# Computed values of minimum optical phonon frequency, lattice parameter a and shear modulus for crystals with the cubic perovskite structure

The following table gives the calculated minimum optical phonon frequency, lattice parameter a and shear modulus of 9 crystals with the cubic perovskite structure. The calculations were carried out with r2SCAN in the unnamed code.

<table>
<tr><th>crystal</th><th>min. optical phonon at Γ (cm⁻¹)</th><th>a (Å)</th><th>shear modulus (GPa)</th></tr>
<tr><td>SrTiO3</td><td>−84.4</td><td>3.9070</td><td>122.2</td></tr>
<tr><td>BaTiO3</td><td>−227.2</td><td>3.9940</td><td>118.9</td></tr>
<tr><td>CaTiO3</td><td>−129.8</td><td>3.8518</td><td>116.4</td></tr>
<tr><td>BaSnO3</td><td>132.1</td><td>4.1312</td><td>102.7</td></tr>
<tr><td>TiGeO3</td><td>−255.8</td><td>3.8536</td><td>91.4</td></tr>
<tr><td>SrNbO3</td><td>98.5</td><td>4.0379</td><td>89.9</td></tr>
<tr><td>TiInO3</td><td>−186.3</td><td>3.8812</td><td>77.2</td></tr>
<tr><td>AlGaO3</td><td>−354.9</td><td>3.6226</td><td>75.9</td></tr>
<tr><td>RbPbI3</td><td>−29.0</td><td>6.3347</td><td>7.3</td></tr>
</table>

Crystals with a larger lattice parameter a tend to have a higher minimum optical phonon frequency as well. Comparison of BaTiO3 with CaTiO3 shows a departure from this pattern. The lattice parameter a of BaTiO3 is larger (3.9940 Å compared with 3.8518 Å), whereas its minimum optical phonon frequency is lower (−227.2 cm⁻¹ compared with −129.8 cm⁻¹). The highest minimum optical phonon frequency in the table is found for BaSnO3 (132.1 cm⁻¹), and the lowest minimum optical phonon frequency for AlGaO3 (−354.9 cm⁻¹). The comparison of BaTiO3 with SrNbO3 is instructive. With a lattice parameter a of 3.9940 Å and 4.0379 Å, respectively, the two are almost alike in this respect, but their minimum optical phonon frequencies of −227.2 cm⁻¹ and 98.5 cm⁻¹ are clearly distinct.

Where a phonon frequency appears as negative in the table, an imaginary frequency is meant, and the structure is thereby shown not to be stable in this form.